Minimum optical phonon frequency, lattice parameter a and elastic constant C11 of crystals of space group P-43m that contain carbon

The table lists minimum optical phonon frequency, lattice parameter a and elastic constant C11 for 10 crystals of space group P-43m that contain carbon. We compute every value with PET-MAD-S 1.6, running UPET.

```json
[
  {"crystal": "Si3SnC4", "min. optical phonon at Γ (cm⁻¹)": 232, "a (Å)": 4.54, "C11 (GPa)": 332.7},
  {"crystal": "Ta4GeC3", "min. optical phonon at Γ (cm⁻¹)": 97, "a (Å)": 5.07, "C11 (GPa)": 237.6},
  {"crystal": "Ge5C3", "min. optical phonon at Γ (cm⁻¹)": 150, "a (Å)": 4.86, "C11 (GPa)": 220.6},
  {"crystal": "Ti4GeC3", "min. optical phonon at Γ (cm⁻¹)": 117, "a (Å)": 4.96, "C11 (GPa)": 178.2},
  {"crystal": "GeSn4C3", "min. optical phonon at Γ (cm⁻¹)": 92, "a (Å)": 5.32, "C11 (GPa)": 147.8},
  {"crystal": "Ge7C", "min. optical phonon at Γ (cm⁻¹)": 99, "a (Å)": 5.40, "C11 (GPa)": 133.7},
  {"crystal": "Sn5C3", "min. optical phonon at Γ (cm⁻¹)": 76, "a (Å)": 5.45, "C11 (GPa)": 127.1},
  {"crystal": "Ta4Ge3C", "min. optical phonon at Γ (cm⁻¹)": -25, "a (Å)": 5.54, "C11 (GPa)": 116.2},
  {"crystal": "Nb4Ge3C", "min. optical phonon at Γ (cm⁻¹)": -40, "a (Å)": 5.56, "C11 (GPa)": 111.5},
  {"crystal": "Ti4Ge3C", "min. optical phonon at Γ (cm⁻¹)": -75, "a (Å)": 5.52, "C11 (GPa)": 75.2}
]
```

The table shows a clear tendency. Crystals whose minimum optical phonon frequency is higher mostly have a lattice parameter a that is smaller. Not every pair follows it. Ge7C has a minimum optical phonon frequency of 99 cm⁻¹ and Ta4GeC3 one of 97 cm⁻¹, but the lattice parameter a of Ge7C is 5.40 Å, which is larger than the 5.07 Å of Ta4GeC3. Look at the phonon frequencies in this table. A negative number here stands for an imaginary frequency, and that tells us the structure is not stable in this form.